### Worked example: minimum optical phonon frequency, mean nearest-neighbour distance, Young's modulus and transverse speed of sound of crystals that contain iron

Here 13 crystals that contain iron are set out with their minimum optical phonon frequency, mean nearest-neighbour distance, Young's modulus and transverse speed of sound. None of these figures is measured: each was computed with PET-OMat-S in UPET.

```
crystal             min. optical phonon at Γ (cm⁻¹)  mean nearest-neighbour distance (Å)  Young's modulus (GPa)  transverse speed of sound (km/s)
Zr2FeNi3 (R-3m)                                  97                               2.5982                  152.3                             2.683
FePt3 (Cu3Au type)                              104                               2.7624                  213.6                             2.124
FeRu (R-3m)                                     109                               2.6190                  232.7                             3.100
LaFe2BiO6 (R3)                                   92                               2.0830                  159.6                             2.932
Fe3Co4Pt (P4/mmm)                                74                               2.4497                  186.7                             2.596
Ga4FeAgSe8 (C2)                                  42                               2.4335                   46.8                             1.917
FeCo2Ni (P-6m2)                                 107                               2.4653                  203.9                             2.991
Y3Sc3FeSb2 (Amm2)                                66                               2.8932                   85.1                             2.521
MnFe2Co3Ni6 (Pmm2)                              114                               2.4771                  226.4                             3.178
Fe3Ni5PdPt3 (Pm)                                 78                               2.5342                  208.4                             2.571
Mn3Ga2Fe3 (C2/m)                                113                               2.5243                  161.2                             2.768
Fe4Co3Ni (I4/mmm)                               118                               2.4544                  121.3                             2.300
FeCo2Pd2 (R3m)                                   40                               2.5399                   78.0                             1.666
```

The highest Young's modulus in the table belongs to FeRu, at 232.7 GPa, and the lowest to Ga4FeAgSe8, at 46.8 GPa. The transverse speed of sound and the Young's modulus broadly rise together: the crystals with a higher transverse speed of sound are, for the most part, those with a higher Young's modulus. This does not hold for every pair. Although the transverse speed of sound of Zr2FeNi3 (2.683 km/s) is higher than that of FePt3 (2.124 km/s), the Young's modulus of Zr2FeNi3 is lower: 152.3 GPa against 213.6 GPa.